**Calculated electron affinity, ionisation energy and band gap for films with (11-20) faces**

Calculated values of electron affinity, ionisation energy and band gap for 8 films with (11-20) faces follow. Method: rSCAN, program: GPAW. Before the calculations, each structure was relaxed using r2SCAN.

| crystal | crystal structure | film | electron affinity (eV) | ionisation energy (eV) | band gap (eV) |
|---|---|---|---|---|---|
| SrGaSiH(11-20) | P3m1 | 4.2 Å | 3.18 | 3.98 | 0.80 |
| ZnHgTeSe(11-20) | R3m | 6.5 Å | 4.27 | 5.60 | 1.33 |
| Al2PN(11-20) | P3m1 | 8.6 Å | 3.76 | 5.28 | 1.53 |
| In2AsP(11-20) | R3m | 4.2 Å | 3.58 | 5.52 | 1.94 |
| AlAs(11-20) | wurtzite | 10.0 Å | 3.80 | 5.77 | 1.96 |
| GaAlP2(11-20) | P3m1 | 7.7 Å | 3.89 | 6.02 | 2.13 |
| Si2GeSn(11-20) | P3m1 | 4.1 Å, H-capped | 2.92 | 5.68 | 2.77 |
| NaBiF4(11-20) | R-3m | 6.0 Å | 2.32 | 6.48 | 4.15 |

The band gap is largest for NaBiF4(11-20) at 4.15 eV and smallest for SrGaSiH(11-20) at 0.80 eV. A larger band gap tends to go with a higher ionisation energy in this set. Counterexample: Al2PN(11-20), band gap 1.53 eV, ionisation energy 5.28 eV, against ZnHgTeSe(11-20), band gap 1.33 eV, ionisation energy 5.60 eV. The band gap is larger for Al2PN(11-20), the ionisation energy lower.